# Table of formation energy, density and mean nearest-neighbour distance for crystals of four elements

This table holds formation energy, density and mean nearest-neighbour distance for 19 crystals of four elements. The values come from AM05 calculations run in SIESTA. Whether all of these crystals can be made is not something these calculations tell us, and some are known only on paper.

| crystal | formation energy (eV/atom) | density (g/cm³) | mean nearest-neighbour distance (Å) |
|---|---|---|---|
| Sr2HfTaO6 (I4/m) | -3.2211 | 7.891 | 2.146 |
| CaTi2PbO6 (P4/mmm) | -2.7821 | 6.168 | 2.095 |
| TaNb2VN4 (Pmm2) | -1.4721 | 9.713 | 2.155 |
| NiPd3Si2Ge2 (Pm) | -0.4851 | 8.247 | 2.408 |
| Bi2P2Te2S (P2/m) | 0.1142 | 6.989 | 2.686 |
| NaCaLaBr6 (P312) | -2.1392 | 3.807 | 2.914 |
| Sn4Te2SeS (C2/m) | -0.3896 | 6.120 | 2.996 |
| CdPbTeSe (R3m) | -0.4308 | 7.729 | 2.971 |
| KTlSnF6 (P3m1) | -2.4544 | 5.154 | 2.221 |
| Al2Ni4BiSb (Pm) | -0.1798 | 8.752 | 2.473 |
| TiTlAsSe5 (P-1) | -0.4984 | 5.121 | 2.502 |
| Sr2ZrSnO6 (P4/mmm) | -2.7992 | 5.730 | 2.217 |
| Sr2HfSnO6 (I4/m) | -2.8845 | 6.980 | 2.170 |
| NbSbCS (Imm2) | -0.0331 | 6.332 | 2.359 |
| InCuSeS (P-4) | -0.4053 | 5.219 | 2.391 |
| LiTi4CuS8 (F-43m) | -1.3595 | 3.468 | 2.312 |
| Ba2LaTaO6 (P4/mmm) | -3.0099 | 6.973 | 2.266 |
| Sr2ZrTiO6 (P4/mmm) | -3.2900 | 5.192 | 2.139 |
| NaCaLaI6 (P312) | -1.7584 | 4.319 | 3.135 |

- There is a tendency for the formation energy to be higher in crystals whose mean nearest-neighbour distance is larger.
- NaCaLaI6 and NbSbCS go against this. The mean nearest-neighbour distance is 3.135 Å for NaCaLaI6 and 2.359 Å for NbSbCS, while the formation energy is -1.7584 eV/atom for NaCaLaI6 and -0.0331 eV/atom for NbSbCS, so NaCaLaI6 has the lower formation energy despite its larger mean nearest-neighbour distance.
- Another case that does not fit is NaCaLaBr6 compared with InCuSeS. With 2.914 Å, NaCaLaBr6 has a larger mean nearest-neighbour distance than InCuSeS with 2.391 Å, and still the formation energy of NaCaLaBr6 (-2.1392 eV/atom) is lower than that of InCuSeS (-0.4053 eV/atom).